For 12 silicon vacancies, the maximum shift of a host atom and outward shift of the neighbours given here were obtained from r2SCAN+rVV10 calculations carried out with the unnamed plane-wave code.

\begin{tabular}{lrrrr}
\hline
crystal & crystal structure & defect & max. shift of a host atom (Å) & mean outward shift of neighbours (Å) \\
\hline
Nb2Si3C5 & Imm2 & Si vacancy (site 2 of 2), cell of 29 atoms & 0.31 & 0.299 \\
Si3N4 & P6\_3/m & Si vacancy, cell of 41 atoms & 0.21 & 0.114 \\
Sc2AlSi2 & P4/mbm & Si vacancy, cell of 29 atoms & 0.10 & -0.025 \\
CdSiSnO5 & C2/c & Si vacancy, cell of 47 atoms & 0.70 & -0.063 \\
Si3Ge2 & Imm2 & Si vacancy (site 3 of 6), cell of 29 atoms & 0.20 & -0.146 \\
SiGe & zinc blende & Si vacancy, cell of 53 atoms & 0.15 & -0.149 \\
Si9GeSn2 & P31m & Si vacancy (next to 1 Ge, 1 Si and 2 Sn), cell of 35 atoms & 0.41 & -0.266 \\
SiGe2Sn & P-4m2 & Si vacancy, cell of 31 atoms & 0.38 & -0.324 \\
Si4C & C2/m & Si vacancy (site 2 of 4), cell of 29 atoms & 0.66 & -0.351 \\
Si3Ge5Sn2 & Imm2 & Si vacancy (site 1 of 2), cell of 29 atoms & 0.43 & -0.382 \\
InCuSiSe4 & I-4 & Si vacancy, cell of 34 atoms & 0.80 & -0.496 \\
Si3Ge & P3m1 & Si vacancy (next to 4 Si), cell of 71 atoms & 2.25 & -0.594 \\
\hline
\end{tabular}

In general, a larger outward shift of the neighbours goes along with a smaller maximum shift of a host atom in this set. The Si vacancy in CdSiSnO5 and the Si vacancy in SiGe2Sn go against this: the Si vacancy in CdSiSnO5 has the larger outward shift of the neighbours of the two (−0.063 Å against −0.324 Å), yet its maximum shift of a host atom is larger (0.70 Å against 0.38 Å). The comparison of the Si vacancy in Nb2Si3C5 with the Si vacancy in SiGe yields an exception too, because the outward shift of the neighbours of the Si vacancy in Nb2Si3C5 is larger (0.299 Å against −0.149 Å) and yet its maximum shift of a host atom is larger, 0.31 Å as opposed to 0.15 Å for the Si vacancy in SiGe.